Effective electron mass and density of crystals of space group P-4m2

For 10 crystals of space group P-4m2, the effective electron mass and density were calculated with PBEsol using the unnamed code, and the results are given below.

<table>
<tr><th>crystal</th><th>electron mass (mₑ)</th><th>density (g/cm³)</th></tr>
<tr><td>Si3GeO8</td><td>0.6</td><td>2.193</td></tr>
<tr><td>CsTl3Sn2Cl12</td><td>0.5</td><td>4.688</td></tr>
<tr><td>ZnSiP2</td><td>0.4</td><td>3.456</td></tr>
<tr><td>AlGa7P8</td><td>0.3</td><td>3.928</td></tr>
<tr><td>Mg2ZnCdO4</td><td>0.2</td><td>4.708</td></tr>
<tr><td>MgCdO2</td><td>0.2</td><td>5.053</td></tr>
<tr><td>MgCdTe2</td><td>0.1</td><td>4.821</td></tr>
<tr><td>Zn6Te3SeS2</td><td>0.1</td><td>5.316</td></tr>
<tr><td>Zn6Te4SeS</td><td>0.1</td><td>5.524</td></tr>
<tr><td>ZnCdTe2</td><td>0.1</td><td>5.815</td></tr>
</table>

The density and the effective electron mass largely run in opposite directions: the larger the effective electron mass, the lower the density in most cases. Against this tendency, the density of CsTl3Sn2Cl12 (4.688 g/cm³) is higher than that of ZnSiP2 (3.456 g/cm³), even though the effective electron mass of CsTl3Sn2Cl12 (0.5 mₑ) is larger than that of ZnSiP2 (0.4 mₑ). The 4 crystals that contain tellurium have a mean effective electron mass of 0.1 mₑ, the remaining ones a mean of 0.4 mₑ.